# Calculated band gap and effective hole mass of crystals that contain sulfur

To get a feel for how such data can be read, we start from a table of 6 crystals that contain sulfur. Their band gap and effective hole mass were calculated with LDA in PySCF. The structures used here were not relaxed with the same method but had been relaxed beforehand with PBE+D3(BJ). We should keep in mind that the mean atomic mass is fixed by the formula and is therefore not a calculated result.

```
crystal,structure,mean atomic mass (u),band gap (eV),hole mass (mₑ)
Bi2S3,Pnma,102.8,1.046,1.3
W4Se3S5,P3m1,94.4,0.687,0.7
Cu2WSe2S2,P2,76.1,1.034,0.8
WMoS4,P-6m2,68.0,0.744,0.6
Sn4SeS7,Pm,64.9,0.686,0.7
SnS2,P6_3mc,60.9,0.820,0.8
```

The band gap and the effective hole mass generally go up together here: where the band gap is larger, the effective hole mass is usually larger too. The comparison of WMoS4 with Sn4SeS7 goes against the trend. Although WMoS4 has the larger band gap of the two, 0.744 eV rather than 0.686 eV, its effective hole mass is smaller: 0.6 mₑ against 0.7 mₑ.